We calculated band gaps for 11 crystals that contain niobium. The method was DD-RSH-CAM, and the program was the unnamed code. The geometries used here were relaxed with r2SCAN first. The mean atomic mass comes directly from the formula, not from the calculations.

```
crystal,structure,band gap (eV),mean atomic mass (u)
NbGaBr6,R-3,1.37,80
NbGaCl6,R-3,2.46,47
Ba2SrCaNb2O9,P-3m1,5.75,49
Ba3SrNb2O9,P-3m1,5.75,55
SrCa3Nb2O9,P-3m1,5.95,36
BaSrCa2Nb2O9,P-3m1,6.16,42
LuNbO4,C2/m,6.36,55
NbInO4,C2/m,6.48,45
NbGaO4,C2/m,6.55,38
NbAlO4,C2/m,6.69,31
NbGaF6,R-3,6.81,35
```

The band gap and the mean atomic mass tend to move in opposite directions. NbInO4 and SrCa3Nb2O9 go against the tendency. The band gap is larger for NbInO4, at 6.48 eV against 5.95 eV. Its mean atomic mass is still higher, at 45 u against 36 u. LuNbO4 and NbGaCl6 form one more exception. LuNbO4 has the larger band gap of the two, 6.36 eV against 2.46 eV. Its mean atomic mass is higher all the same, 55 u against 47 u. Each step down the group in NbAlO4 6.69 eV, NbGaO4 6.55 eV, NbInO4 6.48 eV brings a drop in the band gap.